Below are the calculated effective electron mass, mean nearest-neighbour distance and formation energy of 8 crystals of four elements. The calculations used PBE as implemented in VASP.

```
crystal	electron mass (mₑ)	mean nearest-neighbour distance (Å)	formation energy (eV/atom)
Ag2SnPbSe4 (I-4)	0.4	2.67	-0.28
AlGaIn2S6 (R3)	0.1	2.44	-0.61
AlGa5As2P4 (P3m1)	0.2	2.37	-0.26
Y2ScInN4 (Cmme)	0.3	2.35	-1.22
LaLuSc2O6 (P4/mmm)	0.7	2.18	-3.14
Zr3SiGe2N8 (C2)	0.6	1.87	-0.78
Zr3Si2GeN8 (Pm)	0.6	1.85	-0.96
Sr2SiCO6 (R32)	0.7	1.66	-2.49
```

There is a general tendency for a higher formation energy to go with a smaller effective electron mass. The comparison of Zr3SiGe2N8 with Y2ScInN4 runs against the tendency: the formation energy of Zr3SiGe2N8 is higher (-0.78 eV/atom against -1.22 eV/atom), whereas its effective electron mass is larger (0.6 mₑ against 0.3 mₑ). The formation energy ranges from -3.14 eV/atom for LaLuSc2O6 to -0.26 eV/atom for AlGa5As2P4.